**Computed band gaps of selected crystals of space group P4mm that contain oxygen**

Below are the band gaps of 16 crystals of space group P4mm that contain oxygen. They were calculated, not measured. The method was r2SCAN+rVV10, and the program was VASP 6.6.1. Each crystal structure was first relaxed with PBE. The present values were calculated afterwards. The column of mean atomic mass was not calculated. It is derived from each formula.

| crystal | band gap (eV) | mean atomic mass (u) |
|---|---|---|
| TaNbP2O10 | 3.614 | 35.41 |
| Mg2HfTiO6 | 3.313 | 37.10 |
| LaY7H8O8 | 2.426 | 37.39 |
| Sr2ZrTiO6 | 2.259 | 41.03 |
| SrZrO3 | 3.880 | 45.37 |
| WMoO6 | 0.392 | 46.97 |
| Sr2HfTiO6 | 3.012 | 49.76 |
| Ba2ZrTiO6 | 2.111 | 50.97 |
| InCuO2 | 0.000 | 52.59 |
| Ba2HfTiO6 | 2.819 | 59.70 |
| CoBiO3 | 0.000 | 63.18 |
| ZrTiPb2O6 | 2.155 | 64.95 |
| ZrSnPb2O6 | 2.632 | 72.03 |
| HfTiPb2O6 | 2.858 | 73.68 |
| ZrHfPb2O6 | 2.563 | 78.01 |
| HfSnPb2O6 | 2.814 | 80.76 |

The mean atomic mass and the band gap show no clear relation in this table.